For 7 crystals of space group Pmmm, we collect here the bulk modulus and transverse speed of sound as calculated with MACE-MPA-0 using MACE.

\begin{tabular}{lrr}
\hline
crystal & bulk modulus (GPa) & transverse speed of sound (km/s) \\
\hline
Fe3Co4Pd5 & 171.68 & 2.90 \\
MnFe2Ni2Pt3 & 183.76 & 2.58 \\
ZrGeO4 & 192.66 & 4.10 \\
ZrNb3O8 & 213.70 & 3.47 \\
Sr2MnInO5F & 108.71 & 3.45 \\
Al6Cu5Ag & 106.73 & 2.04 \\
ZrHfSiGe & 136.69 & 2.21 \\
\hline
\end{tabular}

There is a general trend for the transverse speed of sound to be higher where the bulk modulus is higher. Not every crystal follows this pattern. Compare MnFe2Ni2Pt3 and Sr2MnInO5F, whose bulk modulus values are 183.76 GPa and 108.71 GPa, respectively. Although the bulk modulus of MnFe2Ni2Pt3 is higher, its transverse speed of sound (2.58 km/s) is lower than that of Sr2MnInO5F (3.45 km/s). The mean bulk modulus is 181.02 GPa among the 3 crystals that contain zirconium and 142.72 GPa among the rest.